Computed values for crystals of space group P4mm: density and volume per atom

The density and volume per atom of 8 crystals of space group P4mm are shown below. They were computed with the unnamed plane-wave code at the PBE level. The mean atomic mass comes from the formula alone, not from the calculations.

```
crystal    density (g/cm³)  volume per atom (Å³)  mean atomic mass (u)
Rb3Sc2N3               3.1                 25.61                  48.5
Al3RuGe2               5.4                 16.85                  54.5
VPbO3                  7.0                 14.50                  61.2
LuScN2                 6.5                 15.93                  62.0
ZnSn2N2                5.8                 18.84                  66.2
CaPtS3                 4.9                 22.56                  66.3
CuAuS3                 5.5                 21.57                  71.3
Ga2GeTeSe              5.6                 24.63                  83.7
```

The volume per atom of Rb3Sc2N3 is 25.61 Å³. This is the largest value in the table. The volume per atom of VPbO3 is the smallest, at 14.50 Å³. Crystals with a higher density mostly have a smaller volume per atom. The tendency does not hold for Ga2GeTeSe and Al3RuGe2. The density of Ga2GeTeSe is higher: 5.6 g/cm³ against 5.4 g/cm³. But its volume per atom is larger: 24.63 Å³ against 16.85 Å³. The density of Ga2GeTeSe exceeds that of Al3RuGe2, even though Ga2GeTeSe has the larger volume per atom. This follows from the mean atomic mass. For Ga2GeTeSe it is 83.7 u, and for Al3RuGe2 it is 54.5 u. The higher mass more than makes up for the larger volume. With a density of 5.4 g/cm³, Al3RuGe2 is close to CuAuS3 at 5.5 g/cm³. Yet the volume per atom of Al3RuGe2 is 16.85 Å³, against 21.57 Å³ for CuAuS3.